## Poisson's ratio, longitudinal speed of sound and elastic constant C13 for a set of crystals of space group P3m1

Below are Poisson's ratio, longitudinal speed of sound and elastic constant C13 of 18 crystals of space group P3m1, calculated with MACE-MPA-0 using MACE. Not every crystal listed is known to be makeable. Calculations of this kind cannot decide that, and some exist only on paper.

\begin{tabular}{lrrr}
\hline
crystal & Poisson's ratio & longitudinal speed of sound (km/s) & C13 (GPa) \\
\hline
Zr2HfCN2 & 0.241 & 7.3 & 164 \\
WMo7N8 & 0.274 & 7.9 & 274 \\
SrMgCuAs2 & 0.277 & 4.2 & 33 \\
AlGa3Sb3As & 0.282 & 4.2 & 28 \\
Hf2SnPb3O9 & 0.287 & 4.8 & 77 \\
Zn5BeTeS5 & 0.299 & 5.1 & 36 \\
Mg3Zn2CdO6 & 0.300 & 6.7 & 81 \\
TaSiN2 & 0.322 & 6.2 & 163 \\
Al2Co2Cu & 0.328 & 5.7 & 61 \\
Mg2SeS & 0.345 & 5.2 & 34 \\
MgZn2Cd3O6 & 0.346 & 5.5 & 79 \\
Mg8TeSe3S4 & 0.350 & 5.1 & 33 \\
Ca8MgCdSe10 & 0.352 & 4.2 & 20 \\
NbCrN2 & 0.357 & 6.4 & 130 \\
BeCd5Se3S3 & 0.362 & 3.8 & 33 \\
InCoNi & 0.365 & 4.2 & 86 \\
NbAlMo & 0.367 & 6.0 & 138 \\
NbCrMo & 0.382 & 6.1 & 206 \\
\hline
\end{tabular}

As a rule, the entries with a higher longitudinal speed of sound are also those with a higher elastic constant C13. Mg2SeS and InCoNi go against this: Mg2SeS has the higher longitudinal speed of sound of the two (5.2 km/s against 4.2 km/s), yet its elastic constant C13 is lower, 34 GPa against 86 GPa. Of all entries, WMo7N8 has the highest longitudinal speed of sound (7.9 km/s) and BeCd5Se3S3 the lowest (3.8 km/s). The 4 crystals that contain nitrogen have a mean longitudinal speed of sound of 7.0 km/s, the others one of 5.1 km/s.